Sheets that contain selenium: layer spacing and energy above the bulk

We take 13 sheets that contain selenium and compare their layer spacing and energy above the bulk, calculated with r2SCAN+D3(BJ) using the unnamed code.

```
crystal         form  layer spacing (Å)  energy above the bulk (J/m²)
NbWSe2S2    2 layers              6.207                          0.54
WTeSe       4 layers              6.813                          0.54
BiSe2       2 layers              5.008                          0.53
Bi2Se3      2 layers              6.185                          0.52
NbWSeS3     2 layers              6.117                          0.47
HfTi2Se6    2 layers              6.110                          0.41
ZnSnSe2     3 layers              8.006                          0.41
TiSe2       3 layers              6.248                          0.40
ZrHfTe2Se2  2 layers              6.586                          0.35
As2Se3      2 layers              5.034                          0.35
Hf3Se5S     2 layers              6.195                          0.35
Hf2SeS3     2 layers              6.008                          0.34
Bi2TeSe2    3 layers              9.954                          0.33
```

NbWSe2S2 and Hf3Se5S have nearly the same layer spacing, 6.207 Å and 6.195 Å, but clearly different energies above the bulk, 0.54 J/m² and 0.35 J/m². In this table, layer spacing and energy above the bulk show no clear relation. Averaged over the 3 crystals that contain tungsten, the energy above the bulk is 0.52 J/m², against 0.40 J/m² for the rest.